Here we collect the band gaps of 6 crystals that contain lead. The values come from calculations with PW91+SOC, run in VASP 6.6.1. The geometries come from an earlier relaxation with PBEsol. Unlike the other columns, the mean atomic mass is not computed. It is fixed by the formula.

<table>
<tr><th>crystal</th><th>band gap (eV)</th><th>mean atomic mass (u)</th></tr>
<tr><td>Si2SnPbC2 (P3m1)</td><td>0.00</td><td>67.68</td></tr>
<tr><td>GeSnPbC (R3m)</td><td>0.00</td><td>102.64</td></tr>
<tr><td>SnPbO3 (cubic perovskite)</td><td>1.47</td><td>74.78</td></tr>
<tr><td>PbTiO3 (cubic perovskite)</td><td>1.52</td><td>60.61</td></tr>
<tr><td>PbZrO3 (cubic perovskite)</td><td>2.18</td><td>69.28</td></tr>
<tr><td>HfPbO3 (cubic perovskite)</td><td>2.22</td><td>86.74</td></tr>
</table>

There is no clear trend between the band gap and the mean atomic mass among these crystals. PbZrO3 and HfPbO3 match closely in band gap (2.18 eV, 2.22 eV). Yet the mean atomic mass of PbZrO3 is 69.28 u, while that of HfPbO3 is 86.74 u.